Below are 6 crystals that contain strontium. Their density, Debye temperature and mean nearest-neighbour distance come from calculations with vdW-DF-C09, run in SIESTA 5.4.2. The mean atomic mass is not a calculated result. It follows directly from the formula of each crystal.

| crystal | structure | density (g/cm³) | elastic Debye temperature (K) | mean atomic mass (u) | mean nearest-neighbour distance (Å) |
|---|---|---|---|---|---|
| SrInSn | P6_3/mmc | 5.806 | 204.5 | 107 | 3.069 |
| Sr3SiO | Pm-3m | 4.101 | 367.8 | 61 | 2.702 |
| SrGa2P2 | P6_3/mmc | 4.302 | 379.9 | 58 | 2.571 |
| SrH2 | Pnma | 3.437 | 379.2 | 30 | 2.455 |
| Sr2PbO4 | I4/mmm | 6.429 | 378.2 | 64 | 2.204 |
| Sr2SiO4 | I4/mmm | 5.283 | 586.0 | 38 | 2.030 |

For most crystals here, the Debye temperature and the mean nearest-neighbour distance change in opposite directions. A higher Debye temperature usually comes with a smaller mean nearest-neighbour distance. SrGa2P2 and Sr2PbO4 go against this tendency. SrGa2P2 has the higher Debye temperature of the two (379.9 K and 378.2 K), but its mean nearest-neighbour distance of 2.571 Å is larger than that of Sr2PbO4, which is 2.204 Å. The Debye temperature is highest for Sr2SiO4 (586.0 K) and lowest for SrInSn (204.5 K).